## A table of band gaps for crystals that contain carbon

Below you will find 21 crystals that contain carbon, together with their band gaps. These numbers were calculated using GPAW and LDA. A separate method, HSE06, was used to relax the crystal structures before these calculations were run. The mean atomic mass is fixed by the formula alone, so it does not depend on the calculations.

| crystal | structure | mean atomic mass (u) | band gap (eV) |
|---|---|---|---|
| Li2CO3 | P6_3/mcm | 12.3 | 3.68 |
| SiC2N4 | Pn-3m | 15.4 | 4.22 |
| MgCN2 | R-3m | 16.1 | 3.71 |
| MgC2 | P4_2/mnm | 16.1 | 2.45 |
| Mg2C3 | Pnnm | 16.9 | 1.59 |
| Ca3Mg5C16 | Fmmm | 18.1 | 1.79 |
| Ca5Mg3C16 | Fmmm | 19.4 | 1.80 |
| SiC | zinc blende | 20.0 | 1.34 |
| SiC | P6_3mc | 20.0 | 2.18 |
| SiC | P3m1 | 20.0 | 1.91 |
| Ca7MgC16 | Fmmm | 20.7 | 1.77 |
| CaC2 | P4_2/mnm | 21.4 | 1.80 |
| Li2SeC2SN2 | Pm | 22.1 | 3.97 |
| Li2SeC2SN2 | P1 | 22.1 | 4.01 |
| K2CO3 | P6_3/mcm | 23.0 | 3.86 |
| ZnCN2 | R-3m | 26.4 | 1.98 |
| CuCSN | P6_3mc | 30.4 | 2.00 |
| CuCSN | R3m | 30.4 | 1.99 |
| SrCN2 | R-3m | 31.9 | 2.90 |
| Cu2AgC3S3N3 | Cm | 34.1 | 1.79 |
| AgCSN | R3m | 41.5 | 1.91 |

The band gap ranges from 1.34 eV for SiC (zinc blende) up to 4.22 eV for SiC2N4. For these crystals, the band gap and the mean atomic mass do not appear to be related in any clear way. Two crystals can share nearly the same band gap and still differ in mean atomic mass: CaC2 has 1.80 eV and 21.4 u, while Cu2AgC3S3N3 has 1.79 eV and 34.1 u. Splitting the table in two is useful here: the 3 crystals that contain lithium average 3.89 eV in band gap, and the others average 2.28 eV.